Calculated work function and density of states near the Fermi level for films that contain silicon

Listed below are the work function and density of states near the Fermi level of 9 films that contain silicon. All values were calculated with PBE using CP2K 2026.2. The calculations were based on structures previously relaxed with PBEsol.

| crystal | crystal structure | film | work function (eV) | DOS within 0.2 eV of the Fermi level (states/eV per atom) |
|---|---|---|---|---|
| SiGeC(11-20) | P3m1 | 6.6 Å | 4.3 | 0.21 |
| TaWSi4(010) | Cmmm | 16.0 Å | 4.4 | 0.36 |
| NiRuSi4(101) | P4/mmm | 6.4 Å | 5.2 | 0.42 |
| HfSi(100) | Pnma | 6.8 Å | 2.8 | 0.43 |
| WSiGe(100) | C2/m | 8.3 Å | 4.6 | 0.52 |
| Co2NiSi6(100) | I4/mmm | 7.5 Å | 5.1 | 0.53 |
| ZrTiSi2(100) | P2_1/m | 5.1 Å | 3.8 | 0.66 |
| TiMoSi2(100) | Pmn2_1 | 3.9 Å | 4.5 | 0.87 |
| NbSi2(0001) | P6_422 | 6.6 Å | 4.2 | 0.88 |

The work function and the density of states near the Fermi level do not appear to be related in any clear way here. The highest density of states near the Fermi level in the table is found for NbSi2(0001) (0.88 states/eV per atom), the lowest for SiGeC(11-20) (0.21 states/eV per atom).